The table below lists formation energy, density, mean nearest-neighbour distance and effective electron mass for 7 crystals of space group P3m1, all calculated with r2SCAN+rVV10 in the unnamed code.

| crystal | formation energy (eV/atom) | density (g/cm³) | mean nearest-neighbour distance (Å) | electron mass (mₑ) |
|---|---|---|---|---|
| Pb3I5Br | -1.044 | 5.970 | 3.19 | 0.484 |
| GeBiSb3Te7 | -0.143 | 6.636 | 3.02 | 0.196 |
| Sn4SeS7 | -0.576 | 4.580 | 2.58 | 0.464 |
| ZnPbSe2 | -0.565 | 6.118 | 2.56 | 0.374 |
| Zn5CdTe3Se3 | -0.616 | 5.595 | 2.52 | 0.116 |
| Ga3InSe4 | -0.652 | 5.177 | 2.50 | 0.133 |
| YGaInN3 | -0.684 | 7.208 | 2.27 | 0.167 |

- The largest effective electron mass in the table belongs to Pb3I5Br, at 0.484 mₑ, and the smallest to Zn5CdTe3Se3, at 0.116 mₑ.
- Sorting by effective electron mass mostly sorts by mean nearest-neighbour distance as well: crystals with a larger effective electron mass generally show a larger mean nearest-neighbour distance.
- Compare YGaInN3 with Zn5CdTe3Se3: YGaInN3 has the larger effective electron mass, 0.167 mₑ against 0.116 mₑ, and still its mean nearest-neighbour distance is smaller, 2.27 Å against 2.52 Å.